I ran 15 crystals that contain sulfur through the unnamed plane-wave code at the r2SCAN+SOC level. The table gives their band gaps. All crystal structures come from an earlier relaxation with PBEsol. The mean atomic mass column comes straight from the formula, not from the calculations.

| crystal | structure | band gap (eV) | mean atomic mass (u) |
|---|---|---|---|
| CsLaS2 | R-3m | 2.76 | 84 |
| Mg2Zn2CdS5 | R3m | 2.34 | 45 |
| Mg3HgTe3S | Pmm2 | 1.40 | 86 |
| Mg3Cd3SeS5 | Pmm2 | 1.21 | 54 |
| Zn3HgTe3S | Pmm2 | 0.82 | 101 |
| ZnHgSeS | R3m | 0.62 | 94 |
| Cd3HgTe3S | Pmm2 | 0.38 | 119 |
| PbSnS2 | Fd-3m | 0.25 | 98 |
| V2SbTeS | P2_1/m | 0.00 | 77 |
| Zn2Cd6Se5S3 | R3m | 0.00 | 81 |
| Cd6Hg2Se5S3 | R3m | 0.00 | 98 |
| ReMoS6 | P4/m | 0.00 | 59 |
| PbSnS2 | P4/mmm | 0.00 | 98 |
| Zn3Cd3SeS5 | Pmm2 | 0.00 | 64 |
| Zn2Hg2TeSe2S | R3m | 0.00 | 106 |

I see no clear link between mean atomic mass and band gap in this table. Group the crystals by whether they contain magnesium. The 3 that do have a mean band gap of 1.65 eV. The others come to 0.40 eV.